The table holds calculated band gap, mean nearest-neighbour distance and density. It covers 8 crystals of space group Amm2 that contain zinc. The method is r2SCAN, and the program is the unnamed code. The mean atomic mass is not a result of the calculations. It follows from the formula.

```
crystal     band gap (eV)  mean nearest-neighbour distance (Å)  density (g/cm³)  mean atomic mass (u)
MgZnSn4O10          2.060                                 2.01             5.78                 45.28
Zn2Cd2SeS3          1.533                                 2.42             4.77                 66.34
MgZnGe4O10          2.627                                 1.86             5.28                 33.76
Zn4TeSe2S           1.121                                 2.42             5.15                 72.39
La2ZnSi             0.000                                 2.87             5.77                 92.82
MgZn                0.000                                 2.84             4.14                 44.84
MgZnSi4O10          4.676                                 1.73             3.95                 22.63
Mg5ZnO6             2.756                                 2.01             3.54                 23.57
```

The mean nearest-neighbour distances mostly run against the band gaps. A crystal with a larger band gap usually has a smaller mean nearest-neighbour distance. Compare Mg5ZnO6 with MgZnGe4O10. The band gap of Mg5ZnO6, 2.756 eV, is larger than the 2.627 eV of MgZnGe4O10. The mean nearest-neighbour distance of Mg5ZnO6, 2.01 Å, is larger than the 1.86 Å of MgZnGe4O10. This goes against the tendency. For the 4 crystals that contain oxygen, the band gap averages 3.030 eV. For all others it averages 0.663 eV.